For this exercise we computed the formation energy and volume per atom of 15 crystals that contain gallium with PBE, using VASP, and collected the results in the following table. Unlike the other columns, the mean atomic mass was not calculated but simply follows from the formula of each crystal.

```
crystal,structure,formation energy (eV/atom),volume per atom (Å³),mean atomic mass (u)
Ho8Ga3Co,P6_3mc,-0.414,24.71,132.3
Tb6GaCo2,Immm,-0.276,24.47,126.8
GaIn2Sb2As,Cm,-0.168,31.91,103.0
GaIn4Sb2As3,R3m,-0.157,31.19,99.7
GaIn2Sb2P,Imm2,-0.130,30.65,95.6
Ga3InSb2As2,P3m1,-0.159,28.41,89.7
Al2Ga3Sb5,R3m,-0.161,30.12,87.2
HoGa4Co,Cmcm,-0.486,17.09,83.8
ZrMn6GaSn5,P-6m2,-0.118,16.89,83.4
Al2Ga3Sb4P,Cm,-0.194,28.04,78.1
Ga7SbAs7P,Cm,-0.222,24.13,72.8
GaCu6Sn,P-3m1,-0.034,13.69,71.2
Ga6Sb2P3N,P3m1,-0.116,22.15,64.1
GaIn2SbN4,Cm,0.212,15.54,59.6
Ga2BC2,I4/mmm,0.682,11.26,34.9
```

- Crystals with a higher formation energy tend to have a lower mean atomic mass.
- Contrary to this tendency, GaIn2Sb2P has a higher formation energy than Ga7SbAs7P (-0.130 eV/atom against -0.222 eV/atom), while its mean atomic mass is higher (95.6 u against 72.8 u).
- Of all the crystals here, Ga2BC2 has the highest formation energy (0.682 eV/atom), while HoGa4Co has the lowest (-0.486 eV/atom).

PBE usually gives volumes slightly larger than measured ones, and so densities that are slightly too low.